What follows is a table of 9 crystals that contain calcium together with their density and mean nearest-neighbour distance. The values are not measured but calculated, using HSE06 as implemented in VASP.

```
crystal             density (g/cm³)  mean nearest-neighbour distance (Å)
Ca7MgC16 (Fmmm)               2.053                                1.652
CaAlAsO (P6_3mc)              3.513                                2.077
Ca4ClF7 (Pm)                  2.868                                2.303
CaO (rock salt)               3.351                                2.404
Ca2MgPN (P4/mmm)              2.664                                2.404
Ca8Bi3PO2 (Amm2)              4.686                                2.654
CaSnSe2 (P4/mmm)              4.906                                2.992
CaTe (zinc blende)            3.115                                3.073
Ca2AuAs (Heusler)             6.094                                3.146
```

A tendency can be seen between the two properties, in that a higher density usually comes with a larger mean nearest-neighbour distance. Compare CaAlAsO and Ca2MgPN. Although the density of CaAlAsO is higher (3.513 g/cm³ against 2.664 g/cm³), its mean nearest-neighbour distance (2.077 Å) is smaller than the 2.404 Å of Ca2MgPN. The tendency is broken as well by Ca8Bi3PO2 and CaTe. Of the two, Ca8Bi3PO2 has the higher density (4.686 g/cm³ against 3.115 g/cm³), whereas its mean nearest-neighbour distance is smaller: 2.654 Å for Ca8Bi3PO2 and 3.073 Å for CaTe. The densities range from 2.053 g/cm³ for Ca7MgC16 up to 6.094 g/cm³ for Ca2AuAs. These results do not establish that each crystal can be made, since calculations of this kind cannot show that. Some of the crystals exist only on paper.